For 9 point defects in crystals that contain vanadium, maximum shift of a host atom and outward shift of the neighbours were calculated with PBEsol, using VASP. The table gives the results.

| crystal | crystal structure | defect | max. shift of a host atom (Å) | mean outward shift of neighbours (Å) |
|---|---|---|---|---|
| V2H | I4_1/amd | H vacancy, cell of 23 atoms | 0.099 | -0.099 |
| VB2 | P6/mmm | B vacancy, cell of 23 atoms | 0.049 | -0.049 |
| NbV2WO8 | Cmm2 | W-on-V antisite (site 1 of 2), cell of 24 atoms | 0.100 | 0.015 |
| TaV2 | cubic Laves | Ta vacancy, cell of 23 atoms | 0.072 | 0.037 |
| Sr2VGaO6 | Fm-3m | Ga vacancy, cell of 39 atoms | 0.094 | 0.074 |
| ZrVF6 | Fm-3m | V vacancy, cell of 31 atoms | 0.107 | 0.104 |
| VO2 | P4_2/mnm | V vacancy, cell of 23 atoms | 0.291 | 0.119 |
| VSnO4 | Cmmm | V vacancy, cell of 23 atoms | 0.326 | 0.152 |
| NbVO4 | P-42_1m | V vacancy, cell of 23 atoms | 0.276 | 0.166 |

0.326 Å for the V vacancy in VSnO4 is the largest maximum shift of a host atom listed. The smallest is 0.049 Å, for the B vacancy in VB2. Crystals with a larger maximum shift of a host atom mostly have a larger outward shift of the neighbours as well. Against the trend, the H vacancy in V2H has a larger maximum shift of a host atom than the Ta vacancy in TaV2, 0.099 Å against 0.072 Å, and an outward shift of the neighbours that is smaller, -0.099 Å against 0.037 Å. Also against the tendency: the W-on-V antisite in NbV2WO8 has a larger maximum shift of a host atom than the Ga vacancy in Sr2VGaO6 (0.100 Å and 0.094 Å), while its outward shift of the neighbours is smaller (0.015 Å and 0.074 Å). Similar maximum shift of a host atom does not mean similar outward shift of the neighbours. For the H vacancy in V2H and the W-on-V antisite in NbV2WO8, the maximum shift of a host atom is 0.099 Å and 0.100 Å, the outward shift of the neighbours -0.099 Å and 0.015 Å.